# Energy above the bulk and work function in single layers

The table lists the energy above the bulk and work function of 9 single layers, all calculated with PBE+D3(BJ) in VASP.

| crystal | energy above the bulk (J/m²) | work function (eV) |
|---|---|---|
| LaYTe6 | 0.4 | 4.9 |
| Nb3MoS8 | 0.6 | 6.0 |
| AlPd5I2 | 0.6 | 4.4 |
| Zr2HfTaS8 | 0.5 | 5.3 |
| ScNb2InSe4S4 | 0.4 | 5.5 |
| NbSbS4 | 0.4 | 5.6 |
| B2TeS2 | 0.4 | 3.6 |
| MoSnSe3S | 0.5 | 5.3 |
| Ta2NiS5 | 0.5 | 5.5 |

We find the largest work function for Nb3MoS8, at 6.0 eV, and the smallest work function for B2TeS2, at 3.6 eV. We see no clear link between the energy above the bulk and the work function here. On average, the work function is 5.7 eV for the 3 crystals that contain niobium and 4.8 eV for the others.